## Density of states near the Fermi level and outward shift of the neighbours computed for point defects in crystals that contain boron

The density of states near the Fermi level and outward shift of the neighbours given below for 12 point defects in crystals that contain boron come from calculations with PBEsol in the unnamed plane-wave code.

```
crystal    crystal structure                                                                              defect  DOS within 0.4 eV of the Fermi level (states/eV per atom)  mean outward shift of neighbours (Å)
GaBSb2                  P3m1                                          Ga vacancy (site 2 of 2), cell of 31 atoms                                                       0.16                                 −0.37
InBP2                   P3m1                                     B-on-P antisite (3-fold site), cell of 36 atoms                                                       0.14                                 −0.22
RuB2                    Pmmn                                                         B vacancy, cell of 23 atoms                                                       0.21                                 −0.08
AlB5Sb6                 P3m1                                           B vacancy (site 5 of 5), cell of 47 atoms                                                       0.16                                 −0.08
HfB2                  P6/mmm                                                        Hf vacancy, cell of 53 atoms                                                       0.12                                 −0.02
Nb6BC3                  Amm2                            B-on-C antisite (next to 1 C and 8 Nb), cell of 30 atoms                                                       0.39                                 −0.01
TiB2                  P6/mmm                                                         B vacancy, cell of 23 atoms                                                       0.26                                  0.02
TaB                rock salt                                                         B vacancy, cell of 31 atoms                                                       0.24                                  0.05
Lu2AlGaB8               Amm2                                           B vacancy (site 1 of 5), cell of 23 atoms                                                       0.19                                  0.09
TiNbB2                  Amm2                                           B vacancy (site 2 of 2), cell of 27 atoms                                                       0.47                                  0.15
TiB                     Pnma                                                         B vacancy, cell of 31 atoms                                                       0.59                                  0.17
AlB2AsP2                  Cm  P vacancy (3-fold site), +3% biaxial strain in the (10-10) plane, cell of 23 atoms                                                       0.22                                  0.85
```

The density of states near the Fermi level tends to follow the outward shift of the neighbours, being higher for most crystals whose outward shift of the neighbours is larger. A counterexample is the B vacancy in Lu2AlGaB8, whose outward shift of the neighbours (0.09 Å) is larger than that of the B-on-C antisite in Nb6BC3 (−0.01 Å) but whose density of states near the Fermi level (0.19 states/eV per atom) is lower than the value for the B-on-C antisite in Nb6BC3 (0.39 states/eV per atom). The same holds for the Hf vacancy in HfB2 relative to the Ga vacancy in GaBSb2, where the outward shift of the neighbours is larger for the Hf vacancy in HfB2 (−0.02 Å versus −0.37 Å) while the density of states near the Fermi level is lower for the Hf vacancy in HfB2, at 0.12 states/eV per atom against 0.16 states/eV per atom. The largest outward shift of the neighbours in the table belongs to the P vacancy in AlB2AsP2, at 0.85 Å, while the Ga vacancy in GaBSb2 has the smallest, at −0.37 Å.